This table holds calculated values for 11 crystals of space group Cm. It gives their net spin moments per atom. r2SCAN in the unnamed code was used. The structures come from an earlier relaxation with PBEsol. Note on the mean atomic mass: it is taken from the formula. It was not calculated.

| crystal | net moment per atom (μB) | mean atomic mass (u) |
|---|---|---|
| Ta4Co6CuRu | 0.75 | 103.5 |
| Cs4V2S5 | 0.36 | 72.2 |
| CrW2MoN4 | 0.31 | 71.5 |
| GdAl2GaO6 | 0.70 | 37.7 |
| TiTaV2O8 | 0.25 | 38.2 |
| Ti3CrCN3 | 0.20 | 31.2 |
| CuSiO3 | 0.20 | 27.9 |
| Fe6CoNi2Pd2Pt | 1.80 | 76.6 |
| Cs4Fe2S5 | 0.73 | 73.1 |
| Ti3VO8 | 0.08 | 26.9 |
| ZnCuSi2O6 | 0.10 | 28.1 |

Crystals with a larger net spin moment per atom mostly have a higher mean atomic mass. Compare GdAl2GaO6 and CrW2MoN4. GdAl2GaO6 has a larger net spin moment per atom, 0.70 μB against 0.31 μB. Yet its mean atomic mass is lower, 37.7 u against 71.5 u.

The net spin moment per atom ranges from 0.08 μB for Ti3VO8 to 1.80 μB for Fe6CoNi2Pd2Pt. Among the crystals, 3 contain titanium. On average, their net spin moment per atom is 0.18 μB. The remaining crystals average 0.62 μB.